The table lists 13 crystals of space group P-3m1 together with their formation energy, elastic constant C13, bulk modulus and Young's modulus, as calculated with PET-OMAD-S in UPET.

```
crystal     formation energy (eV/atom)  C13 (GPa)  bulk modulus (GPa)  Young's modulus (GPa)
La2ScGa9                        -0.484       35.0               68.42                 105.71
Tl2PdSi2                         0.148       48.5               56.38                  29.85
CdPb2Te2S                       -0.389       38.0               48.25                  53.07
Cs2ScCuCl6                      -1.840        7.2               16.94                  19.14
Hf2MoN3                         -1.389      185.9              272.06                 244.55
Ta2VC3                          -0.614      216.9              302.00                 434.97
YNbBe2SiGe                      -0.575       53.6              128.78                 257.65
BaCd2As2                        -0.624       28.6               47.00                  65.84
CdPb2Te3                        -0.335       35.3               43.24                  45.01
NbGaTe2                         -0.200       38.9               42.01                  41.77
ZrW2N3                          -0.621      309.4              338.03                 249.66
HfTi2N3                         -1.934      185.2              254.18                 385.87
NbAl2Ru3                        -0.658      143.7              217.98                 285.43
```

The Young's modulus is highest for Ta2VC3 and lowest for Cs2ScCuCl6, with values of 434.97 GPa and 19.14 GPa. On the whole, the Young's modulus follows the bulk modulus upward, although some crystals may not fit the trend. A case that breaks the pattern is ZrW2N3 next to HfTi2N3. Its bulk modulus is higher, 338.03 GPa compared with 254.18 GPa, and still its Young's modulus is lower, 249.66 GPa compared with 385.87 GPa. Splitting the table, we find a mean Young's modulus of 46.62 GPa for the 3 crystals that contain tellurium and 207.87 GPa for the others.